Each row of the table is one of 10 films that contain tellurium. The columns give the ionisation energy, electron affinity and minimum direct gap from LDA calculations. GPAW was used for all of them. The atomic positions and cells had already been relaxed with HSE06.

| crystal | crystal structure | film | ionisation energy (eV) | electron affinity (eV) | minimum direct gap (eV) |
|---|---|---|---|---|---|
| TeO2(100) | P2_12_12_1 | 10.7 Å | 6.925 | 4.193 | 2.78 |
| ZnAlSbTe(11-20) | R3m | 4.3 Å | 5.382 | 3.532 | 2.03 |
| SrGeTeO6(11-20) | P312 | 10.2 Å | 7.089 | 5.254 | 1.84 |
| Zn2BeTeSe2(11-20) | P3m1 | 9.9 Å | 5.774 | 4.031 | 1.74 |
| Sc2TeS2(010) | Immm | 10.1 Å | 5.801 | 4.573 | 1.37 |
| Sn2Te5(100) | C2/m | 5.8 Å | 4.744 | 3.731 | 1.01 |
| Ga2GeTe(110) | I-42d | 8.4 Å | 4.833 | 4.252 | 0.91 |
| Ag2SnTe2Se(010) | Cmc2_1 | 6.7 Å | 5.433 | 4.649 | 0.85 |
| In2GeTe(110) | I-42d | 9.0 Å | 4.707 | 3.948 | 0.76 |
| Pb3TeSe2(110) | P2/m | 11.4 Å | 4.697 | 4.235 | 0.48 |

The ionisation energy and the minimum direct gap tend to go together. A higher ionisation energy mostly comes with a larger minimum direct gap. One exception is Sc2TeS2(010) against ZnAlSbTe(11-20). Sc2TeS2(010) has the higher ionisation energy (5.801 eV against 5.382 eV). Yet its minimum direct gap is smaller: 1.37 eV against 2.03 eV. Ag2SnTe2Se(010) and Sn2Te5(100) give another counterexample. Here Ag2SnTe2Se(010) has a higher ionisation energy than Sn2Te5(100), at 5.433 eV versus 4.744 eV. But the minimum direct gap of Ag2SnTe2Se(010) is smaller, at 0.85 eV versus 1.01 eV.